The table below lists the electronic permittivity, static permittivity and band gap of 18 crystals of space group P1, all of which were calculated with r2SCAN in the unnamed plane-wave code.

\begin{tabular}{lrrr}
\hline
crystal & electronic relative permittivity & static relative permittivity & band gap (eV) \\
\hline
Al2Ga4As3P3 & 9.4 & 11.4 & 1.73 \\
TiGe3N4O2 & 4.2 & 8.0 & 3.30 \\
AlAgSiTeSe3 & 6.7 & 9.0 & 2.18 \\
Ag2H6SeSO10 & 2.7 & 6.5 & 2.27 \\
Li2AlInSeS3 & 4.5 & 7.3 & 3.22 \\
ZnBeTeSe & 6.7 & 9.3 & 2.19 \\
ZrSi3Ge2O12 & 2.7 & 5.5 & 5.13 \\
Mg4SiGeSn2N8 & 4.9 & 9.2 & 2.58 \\
In2Se2S & 6.2 & 12.3 & 1.68 \\
Si9Ge3N16 & 4.2 & 8.0 & 4.56 \\
TiSiGeSnO8 & 2.6 & 5.3 & 3.98 \\
Mg4Si2GeSnN8 & 4.6 & 8.9 & 3.32 \\
Cs3KTl4O4 & 4.6 & 10.4 & 1.73 \\
AlAgSiTe3Se & 7.9 & 9.9 & 1.73 \\
Mg2GeSnAsP3 & 8.7 & 11.1 & 1.74 \\
GeSnSeS3 & 5.5 & 8.6 & 2.33 \\
Si2GeSnO8 & 2.6 & 5.0 & 3.92 \\
Ti3GeN4O2 & 5.1 & 10.3 & 2.65 \\
\hline
\end{tabular}

Of all the entries, ZrSi3Ge2O12 shows the largest band gap, namely 5.13 eV, and In2Se2S the smallest, namely 1.68 eV. There is a general tendency for the band gap to be smaller where the static permittivity is higher, even if not every crystal follows it.

Against this trend, Mg4Si2GeSnN8 combines a higher static permittivity than Ag2H6SeSO10 (8.9 versus 6.5) with a band gap that is larger (3.32 eV versus 2.27 eV). The mean band gap of the 10 crystals that contain germanium is 3.35 eV. The crystals that remain have a mean band gap of 2.09 eV.

Not all of the crystals considered here are necessarily accessible in practice, as calculations of this kind cannot show that, and some exist only on paper.